The rows hold 8 point defects in crystals that contain copper. Their maximum atomic spin moment and maximum gap near the Fermi level are calculated values, obtained with r2SCAN in the unnamed plane-wave code. All crystal structures had been relaxed with PBEsol before these calculations.

| crystal | crystal structure | defect | max. spin moment of an atom (μB) | max. gap near the Fermi level (eV) |
|---|---|---|---|---|
| NaCu7O4 | C2/m | F-doped, cell of 24 atoms | 0.12 | 0.62 |
| SrCu2S2 | I4/mmm | H interstitial, cell of 46 atoms | 0.17 | 0.33 |
| AlGaCu2O4 | C2/m | Cu vacancy, +2.4% biaxial strain in the (10-10) plane, cell of 31 atoms | 0.19 | 1.52 |
| ScIn2Cu3O6 | C2/m | In vacancy, cell of 35 atoms | 0.29 | 1.61 |
| Na2Cu2TeO6 | C2/m | Ta-doped, cell of 44 atoms | 0.65 | 0.89 |
| LiAl10CuO16 | P2/m | F interstitial, cell of 29 atoms | 0.69 | 2.96 |
| GaCuW2O8 | P2 | W vacancy (6-fold site), cell of 23 atoms | 0.77 | 1.79 |
| CuSnF6 | P-1 | Cu vacancy, cell of 31 atoms | 1.16 | 3.00 |

Maximum gap near the Fermi level and maximum atomic spin moment go together, as a rule. A larger maximum gap near the Fermi level mostly comes with a larger maximum atomic spin moment. Exceptions exist. Take F-doped NaCu7O4: its maximum gap near the Fermi level, 0.62 eV, is larger than that of the H interstitial in SrCu2S2, 0.33 eV. Yet its maximum atomic spin moment, 0.12 μB, is smaller than that of the H interstitial in SrCu2S2, 0.17 μB. The F interstitial in LiAl10CuO16 and the Cu vacancy in CuSnF6 match in maximum gap near the Fermi level (2.96 eV, 3.00 eV) but not in maximum atomic spin moment (0.69 μB, 1.16 μB).